Calculated bulk modulus, minimum optical phonon frequency and longitudinal speed of sound of crystals of space group C2/m

The table lists the bulk modulus, minimum optical phonon frequency and longitudinal speed of sound of 13 crystals of space group C2/m. All values were calculated with MACE-MPA-0 in MACE.

```
crystal      bulk modulus (GPa)  min. optical phonon at Γ (cm⁻¹)  longitudinal speed of sound (km/s)
NbRu4Mo                  309.69                            -72.7                               5.965
MnCrB8                   300.12                            195.6                              11.561
ZrTaCo4Si4               207.68                             56.2                               6.718
Fe3Co2                   207.65                            134.3                               6.385
Co2PdPt                  193.99                             97.5                               4.983
Mg2Al3GaO8               189.75                            158.9                               9.200
NiCu2Pt                  176.01                             96.4                               4.625
TiTaAl2                  152.88                             80.9                               5.800
La4AlCuO8                121.42                            -89.0                               5.340
MgTa2O6                  106.93                            -96.5                               4.994
LiCu7O4                  102.02                             47.9                               4.646
Hf2In2O7                 101.53                             45.5                               4.528
Ge3PbTe2Se2               36.86                            -72.6                               3.209
```

The longitudinal speed of sound is highest for MnCrB8, at 11.561 km/s. It is lowest for Ge3PbTe2Se2, at 3.209 km/s. Crystals with a higher bulk modulus mostly have a higher longitudinal speed of sound as well. This is a trend, not a strict rule. NbRu4Mo does not fit the trend when compared with Mg2Al3GaO8. It has the higher bulk modulus of the two (309.69 GPa and 189.75 GPa). However, its longitudinal speed of sound is lower (5.965 km/s and 9.200 km/s).

A negative value in this table marks an imaginary phonon frequency. If one appears, the structure is not stable in this form.